### Sheets that contain tin: electron affinity, ionisation energy and mean nearest-neighbour distance

For 10 sheets that contain tin, we calculated electron affinity, ionisation energy and mean nearest-neighbour distance with r2SCAN, using VASP. The results are given in the following table.

```
crystal	electron affinity (eV)	ionisation energy (eV)	mean nearest-neighbour distance (Å)
GeSnPI	4.13	5.337	2.6282
HfSnSe3S	6.15	6.293	2.6178
HfSn2Se5S	5.56	6.298	2.6538
ZrSn3Se8	5.84	6.394	2.7136
Sn2Se3S	5.34	6.463	2.6502
SnSeS	5.20	6.499	2.6320
TiSnS4	6.33	6.739	2.4762
HfSn2SeS5	5.65	6.777	2.5672
ZrSnS4	6.26	6.929	2.5602
HfSnS4	6.21	6.934	2.5470
```

The electron affinity and the mean nearest-neighbour distance tend to move in opposite directions: a larger electron affinity usually comes with a smaller mean nearest-neighbour distance. An exception is found in ZrSn3Se8 and GeSnPI. The electron affinity is 5.84 eV for ZrSn3Se8 and 4.13 eV for GeSnPI, so ZrSn3Se8 has the larger electron affinity, while its mean nearest-neighbour distance, 2.7136 Å, is larger than that of GeSnPI, 2.6282 Å. The electron affinity ranges from 4.13 eV for GeSnPI to 6.33 eV for TiSnS4.